Films with (11-20) faces: surface energy, work function and density of states near the Fermi level

The table below gives the surface energy, work function and density of states near the Fermi level of 7 films with (11-20) faces, calculated with PBE in Quantum ESPRESSO.

\begin{tabular}{lrrrrr}
\hline
crystal & crystal structure & film & surface energy (J/m²) & work function (eV) & DOS within 0.2 eV of the Fermi level (states/eV per atom) \\
\hline
Ti2CN(11-20) & P-3m1 & 9.0 Å & 2.98 & 3.41 & 0.606 \\
TiTaAlC(11-20) & P-3m1 & 7.7 Å & 2.64 & 3.55 & 0.624 \\
TaNbC2(11-20) & P-6m2 & 6.2 Å & 3.28 & 4.13 & 0.613 \\
TaNbSi(11-20) & P3m1 & 8.4 Å & 2.09 & 4.18 & 0.820 \\
Al3NiPt(11-20) & P3m1 & 4.1 Å & 1.50 & 4.71 & 0.521 \\
Cu2Pt(11-20) & P-3m1 & 4.0 Å & 1.79 & 4.86 & 0.845 \\
CuPt(11-20) & R-3m & 9.6 Å & 1.87 & 4.86 & 0.592 \\
\hline
\end{tabular}

The work function hardly differs between TaNbC2(11-20) (4.13 eV) and TaNbSi(11-20) (4.18 eV). The surface energy, on the other hand, does: 3.28 J/m² against 2.09 J/m². As a rule, the crystals with a larger work function have a lower surface energy, though the rule is not strict. A counterexample is CuPt(11-20), which has a larger work function than Al3NiPt(11-20) (4.86 eV against 4.71 eV) and still a surface energy that is higher (1.87 J/m² against 1.50 J/m²).